**Crystals of space group P3m1 that contain selenium: mean nearest-neighbour distance and density of states near the Fermi level**

For 9 crystals of space group P3m1 that contain selenium we have calculated the mean nearest-neighbour distance and density of states near the Fermi level with PBE+D3(BJ), using VASP, and the results are collected in the following table.

```json
[
  {"crystal": "TiTeSe", "mean nearest-neighbour distance (Å)": 2.607, "DOS within 0.2 eV of the Fermi level (states/eV per atom)": 0.42},
  {"crystal": "Pd2Te2SeS", "mean nearest-neighbour distance (Å)": 2.578, "DOS within 0.2 eV of the Fermi level (states/eV per atom)": 0.42},
  {"crystal": "HgSnSe3", "mean nearest-neighbour distance (Å)": 2.731, "DOS within 0.2 eV of the Fermi level (states/eV per atom)": 0.52},
  {"crystal": "Na2Ga2Se3S", "mean nearest-neighbour distance (Å)": 2.650, "DOS within 0.2 eV of the Fermi level (states/eV per atom)": 0.98},
  {"crystal": "ReWSe2S2", "mean nearest-neighbour distance (Å)": 2.442, "DOS within 0.2 eV of the Fermi level (states/eV per atom)": 0.49},
  {"crystal": "Li2Ga2Se3S", "mean nearest-neighbour distance (Å)": 2.490, "DOS within 0.2 eV of the Fermi level (states/eV per atom)": 0.12},
  {"crystal": "Li2Ga2TeSe3", "mean nearest-neighbour distance (Å)": 2.478, "DOS within 0.2 eV of the Fermi level (states/eV per atom)": 0.36},
  {"crystal": "TaNbTe2Se2", "mean nearest-neighbour distance (Å)": 2.658, "DOS within 0.2 eV of the Fermi level (states/eV per atom)": 0.93},
  {"crystal": "ZrHf2Te3Se3", "mean nearest-neighbour distance (Å)": 2.738, "DOS within 0.2 eV of the Fermi level (states/eV per atom)": 0.24}
]
```

Of the crystals in the table, Na2Ga2Se3S has the highest density of states near the Fermi level, 0.98 states/eV per atom, and Li2Ga2Se3S the lowest, 0.12 states/eV per atom. For these crystals, knowing the density of states near the Fermi level tells us little about the mean nearest-neighbour distance, since the two are not clearly related here.